Calculated substitution energy, distance to the site's neighbours and change in volume per atom for point defects in crystals that contain nitrogen

The table below lists 10 point defects in crystals that contain nitrogen with their substitution energy, distance to the site's neighbours and change in volume per atom, all calculated with PET-OMat-S in UPET 0.3.1.

```
crystal,crystal structure,defect,substitution energy (eV),mean distance to neighbours (Å),change in volume (%)
Hf2Ta3NbN6,P-6m2,"W-doped, cell of 48 atoms",2.0,2.1845,-0.4
Si3N4,I-43d,"Ga-doped, cell of 28 atoms",2.7,1.9232,2.4
Hf2Mo2CN,Cmmm,"B-doped, cell of 24 atoms",2.4,2.2444,1.6
ScAlN2,Cm,"Si-doped, cell of 36 atoms",0.2,1.7714,-0.8
MgSiN2,Pna2_1,"Na-doped, cell of 32 atoms",2.8,2.2869,1.7
P3N5,Imm2,"Ge-doped, cell of 32 atoms",2.9,1.8041,1.7
VWN2,Pmm2,"Ti-doped, cell of 32 atoms",-1.1,2.1533,0.6
Hf4C3N,Pm-3m,"B-doped, cell of 32 atoms",1.1,2.3378,0.7
K2PH4N,Pm,"Ba-doped, cell of 32 atoms",-0.9,3.2940,-1.8
AlAsN2O,Cc,"Sn-doped, cell of 30 atoms",4.6,2.0306,3.1
```

Sn-doped AlAsN2O has the highest substitution energy of the table, 4.6 eV. At the other end is Ti-doped VWN2, with -1.1 eV. There is a general tendency for the change in volume per atom to be larger in crystals whose substitution energy is higher. Compare Si-doped ScAlN2 with Ti-doped VWN2. Although the substitution energy of Si-doped ScAlN2 (0.2 eV) is higher than that of Ti-doped VWN2 (-1.1 eV), the change in volume per atom of Si-doped ScAlN2 (-0.8 %) is smaller than that of Ti-doped VWN2 (0.6 %).